The table lists 18 crystals that contain magnesium with their minimum direct gaps, calculated with r2SCAN in VASP. Each crystal structure had been relaxed with PBEsol beforehand. The mean atomic mass is not a result of the calculations. It follows from the formula.

```
crystal	structure	minimum direct gap (eV)	mean atomic mass (u)
Cs2MgHfBr6	P-3m1	0.7	94.80
MgZn3Cd2O6	Cm	0.9	45.10
SrMg2Bi2	P-3m1	1.2	110.84
MgSnO2	R-3m	1.5	43.75
Mg2ZrHfO6	P4/mmm	1.8	41.43
MgZn3O4	I-42m	1.8	35.56
MgZn2O3	I-4m2	2.0	33.84
MgCdSe2	Pmn2_1	2.0	73.66
Mg3Te2Se	P-3m1	2.0	67.85
MgMnO3	R-3	2.7	25.45
SrMgTi2O6	P4mm	2.8	30.37
Mg2ZnCdO4	C2/m	2.9	36.30
Mg5Cd2O7	C2/m	3.1	32.74
MgZn2BeS4	R3m	3.4	36.54
NaMgHI2	P2/m	3.7	60.42
MgGeO3	R32	3.8	28.99
MgGeO3	R-3	4.8	28.99
Mg2SiO4	spinel	5.9	20.10
```

A larger minimum direct gap tends to go with a lower mean atomic mass in this table. For NaMgHI2 and MgZn2O3, the minimum direct gap is 3.7 eV and 2.0 eV, and the mean atomic mass is 60.42 u and 33.84 u. Here the crystal with the larger minimum direct gap has the higher mean atomic mass, against the tendency. Among these crystals, Cs2MgHfBr6 has the smallest minimum direct gap, 0.7 eV, while that of Mg2SiO4 is largest, 5.9 eV.